The table lists 10 elemental crystals with their density and volume per atom. All values were calculated with PBEsol in the unnamed code.

<table>
<tr><th>crystal</th><th>structure</th><th>density (g/cm³)</th><th>volume per atom (Å³)</th></tr>
<tr><td>Cs</td><td>diamond</td><td>1.48</td><td>148.9</td></tr>
<tr><td>Cs</td><td>I4_1/amd</td><td>1.92</td><td>114.1</td></tr>
<tr><td>K</td><td>Pm-3n</td><td>0.91</td><td>71.3</td></tr>
<tr><td>Zr</td><td>Pm-3m</td><td>6.39</td><td>23.7</td></tr>
<tr><td>Al</td><td>Pm-3m</td><td>2.27</td><td>19.7</td></tr>
<tr><td>Si</td><td>P4_32_12</td><td>2.62</td><td>17.8</td></tr>
<tr><td>Au</td><td>I4/mmm</td><td>19.12</td><td>17.1</td></tr>
<tr><td>Pt</td><td>Pm-3n</td><td>20.80</td><td>15.6</td></tr>
<tr><td>Zn</td><td>I4/mmm</td><td>7.51</td><td>14.5</td></tr>
<tr><td>Fe</td><td>P6/mmm</td><td>7.86</td><td>11.8</td></tr>
</table>

The density and the volume per atom tend to move in opposite directions. A higher density usually comes with a smaller volume per atom. Compare Au with Zn. The density is 19.12 g/cm³ for Au and 7.51 g/cm³ for Zn. The volume per atom is 17.1 Å³ for Au and 14.5 Å³ for Zn, so it is larger for the crystal with the higher density. Au has more volume per atom than Zn, yet a higher density. Its atoms are heavier on average (196.97 u against 65.38 u). That accounts for the higher density. Likewise, Pt and Fe run against the tendency. For Pt, the density is 20.80 g/cm³ and the volume per atom is 15.6 Å³. For Fe, the values are 7.86 g/cm³ and 11.8 Å³. So Pt has the higher density but the larger volume per atom. The volume per atom is larger for Pt than for Fe. Still, Pt is the denser of the two. The reason is the mean atomic mass, which is 195.08 u for Pt and 55.84 u for Fe. Of all crystals in the table, Pt has the highest density and K the lowest.